# Films with (111) faces compared by ionisation energy and minimum direct gap

The table below gives the calculated ionisation energy and minimum direct gap of 6 films with (111) faces, obtained with WC in GPAW 26.7.0. All structures were relaxed with PBEsol before these calculations.

| crystal | crystal structure | film | ionisation energy (eV) | minimum direct gap (eV) |
|---|---|---|---|---|
| Ge4Br(111) | – | 13 Å, H-capped, Br at the surface | 5.062 | 0.17 |
| Ge4F(111) | – | 13 Å, H-capped, F at the surface | 6.891 | 0.19 |
| Ge4Cl(111) | – | 13 Å, H-capped, Cl at the surface | 5.519 | 0.21 |
| Ge(111) | diamond | 13.1 Å, H-capped | 4.373 | 0.33 |
| Ge4H(111) | – | 13 Å, H-capped, H at the surface | 4.252 | 0.35 |
| Si(111) | diamond | 9.4 Å, H-capped | 4.698 | 1.83 |

In most cases a crystal with a larger minimum direct gap has a lower ionisation energy. Compare Ge4F(111) and Ge4Br(111): 0.19 eV against 0.17 eV for the minimum direct gap, but 6.891 eV against 5.062 eV for the ionisation energy, so the ionisation energy of Ge4F(111) is higher despite its larger minimum direct gap. Of these crystals, Si(111) has the largest minimum direct gap, at 1.83 eV, whilst Ge4Br(111) has the smallest minimum direct gap, at 0.17 eV.